# Band gaps of crystals of space group R-3m that contain nitrogen

This report covers 8 crystals of space group R-3m that contain nitrogen. Their band gaps were obtained from LDA calculations carried out with Elk 10.4.9. We did not relax the structures with the same method. They had been relaxed with PBEsol before these calculations. The mean atomic mass is included for reference and is simply worked out from the formula of each crystal.

\begin{tabular}{lrr}
\hline
crystal & mean atomic mass (u) & band gap (eV) \\
\hline
ScInN2 & 46.95 & 1.784 \\
ScGaN2 & 35.67 & 1.332 \\
ScAlN2 & 24.99 & 0.645 \\
YIn4N5 & 61.82 & 0.547 \\
Al2PN & 24.74 & 0.000 \\
Ba2N & 96.22 & 0.000 \\
Hf3V2N5 & 70.74 & 0.000 \\
TiMoN2 & 42.96 & 0.000 \\
\hline
\end{tabular}

- Along the series ScAlN2 0.645 eV, ScGaN2 1.332 eV, ScInN2 1.784 eV, only one element changes, moving down a group of the periodic table, and the band gap rises at each step.
- Taken side by side, the band gap and the mean atomic mass of these crystals scatter without a clear pattern.
- The mean band gap is 1.254 eV among the 3 crystals that contain scandium and 0.109 eV among the rest.